What you see in the table are the density and volume per atom of 9 crystals of space group P6/mmm that contain hydrogen, calculated with PBE using the unnamed code. The mean atomic mass is not a calculated result. It follows directly from the formula.

| crystal | density (g/cm³) | volume per atom (Å³) | mean atomic mass (u) |
|---|---|---|---|
| Os3H2 | 17.9 | 10.64 | 115 |
| Ta4H3 | 10.5 | 16.44 | 104 |
| BiH4 | 6.5 | 10.92 | 43 |
| Ga3H5 | 3.7 | 12.04 | 27 |
| GaH3 | 2.6 | 11.52 | 18 |
| MgB2H | 2.3 | 8.37 | 12 |
| NbH8 | 1.9 | 9.71 | 11 |
| TiH4 | 2.8 | 6.16 | 10 |
| TiH6 | 2.7 | 4.82 | 8 |

If you scan the volume per atom column, the top value belongs to Ta4H3 with 16.44 Å³ and the bottom value to TiH6 with 4.82 Å³. As a rough pattern, crystals with a larger volume per atom also tend to have a higher mean atomic mass, though not every pair follows it. One pair that breaks the pattern is Ga3H5 and Os3H2. The volume per atom of Ga3H5 is 12.04 Å³ and that of Os3H2 is 10.64 Å³, yet the mean atomic mass of Ga3H5, 27 u, is lower than the 115 u of Os3H2.